### Defect formation energy, maximum gap near the Fermi level and maximum shift of a host atom of point defects in crystals that contain scandium

Below you'll find defect formation energy, maximum gap near the Fermi level and maximum shift of a host atom of 8 point defects in crystals that contain scandium, as calculated with PBEsol in VASP 6.6.1.

| crystal | crystal structure | defect | defect formation energy (eV) | max. gap near the Fermi level (eV) | max. shift of a host atom (Å) |
|---|---|---|---|---|---|
| ScAl2GaN4 | Cm | Sc interstitial, cell of 33 atoms | 3.987 | 1.09 | 2.565 |
| ScAlN2 | R-3m | N-on-Al antisite, cell of 28 atoms | 8.260 | 0.66 | 0.231 |
| Sc2TaNbO8 | P2 | Nb interstitial, cell of 25 atoms | 3.401 | 1.97 | 0.185 |
| ScAlO3 | R3c | Al-on-Sc antisite, cell of 40 atoms | 1.671 | 4.66 | 0.181 |
| Y2ScAlN4 | P2/m | N vacancy (next to 1 Al, 2 Sc and 3 Y), cell of 31 atoms | 3.388 | 0.56 | 0.152 |
| Sc3AlN4 | R-3m | N vacancy (next to 3 Al and 3 Sc), cell of 31 atoms | 3.181 | 0.30 | 0.087 |
| Sc2InN3 | Immm | Sc-on-In antisite, cell of 30 atoms | -4.669 | 0.96 | 0.082 |
| ScInN2 | P2/m | Sc-on-In antisite (site 2 of 2), cell of 24 atoms | -4.374 | 1.22 | 0.054 |

For the Sc-on-In antisite in Sc2InN3 the defect formation energy is -4.669 eV, the lowest in the set, whereas the N-on-Al antisite in ScAlN2 reaches 8.260 eV, the highest. There is a tendency for defect formation energy and maximum shift of a host atom to rise together: where the defect formation energy is higher, the maximum shift of a host atom is usually larger too. The N-on-Al antisite in ScAlN2 goes against this: its defect formation energy is higher than that of the Sc interstitial in ScAl2GaN4 (8.260 eV against 3.987 eV), yet its maximum shift of a host atom is smaller, 0.231 Å against 2.565 Å. Mean defect formation energy: 4.097 eV for the 5 crystals that contain aluminium, -1.881 eV for all the others. Each defect is neutral, and the energies assume atoms are exchanged with the pure elements.